Below are the band gap and effective electron mass of 8 sheets that contain sulfur. The values are results of LDA calculations carried out with Quantum ESPRESSO 7.5. The geometries were taken from earlier relaxations with r2SCAN.

```
crystal	band gap (eV)	electron mass (mₑ)
Mo4TeSe4S3	1.4	0.535
ZrS3	1.1	0.519
ZrSn3S8	0.6	0.359
HfSn3S8	0.7	0.334
Mo4Te3Se4S	1.3	0.681
Mo2TeSe2S	1.4	0.484
ZrTiS6	0.5	0.585
MoSeS	1.5	0.492
```

Comparing the band gap with the effective electron mass for these crystals gives no clear relation. For the 3 crystals that contain tellurium, the mean effective electron mass is 0.567 mₑ. The rest have a mean of 0.458 mₑ. With 0.681 mₑ, Mo4Te3Se4S has the largest effective electron mass in the table, while HfSn3S8 has the smallest, 0.334 mₑ.